**Mean nearest-neighbour distance, maximum zone-centre phonon frequency without LO shift, minimum optical phonon frequency and density of crystals of space group Pmn2_1**

We report the mean nearest-neighbour distance, maximum zone-centre phonon frequency without LO shift, minimum optical phonon frequency and density of 8 crystals of space group Pmn2_1. The values were obtained from PET-OMat-S calculations in UPET 0.3.1.

```
crystal  mean nearest-neighbour distance (Å)  max. phonon at Γ, no LO shift (cm⁻¹)  min. optical phonon at Γ (cm⁻¹)  density (g/cm³)
CoPtSi2                                 2.34                                467.85                            83.29              9.5
NbTeO                                   2.33                                458.05                            68.93              7.1
NiIrSi2                                 2.37                                455.76                            94.38              9.4
AlSbAsP                                 2.52                                436.80                            47.82              4.1
Ni2SiGe                                 2.33                                384.32                           122.79              7.0
ZnCuSi2                                 2.43                                339.45                            51.89              5.1
CoAgGe2                                 2.45                                294.70                            39.25              7.7
CuAuGe2                                 2.51                                207.72                            25.73              9.2
```

Ni2SiGe shows the highest minimum optical phonon frequency, 122.79 cm⁻¹. At the other end, CuAuGe2 has the lowest minimum optical phonon frequency, 25.73 cm⁻¹. There is a tendency for the mean nearest-neighbour distance to be smaller where the minimum optical phonon frequency is higher.

NiIrSi2 and NbTeO run against this tendency. NiIrSi2 has the higher minimum optical phonon frequency of the two (94.38 cm⁻¹ against 68.93 cm⁻¹), yet its mean nearest-neighbour distance is larger (2.37 Å against 2.33 Å). Averaged over the 4 crystals that contain silicon, the minimum optical phonon frequency is 88.09 cm⁻¹, against 45.43 cm⁻¹ for the rest.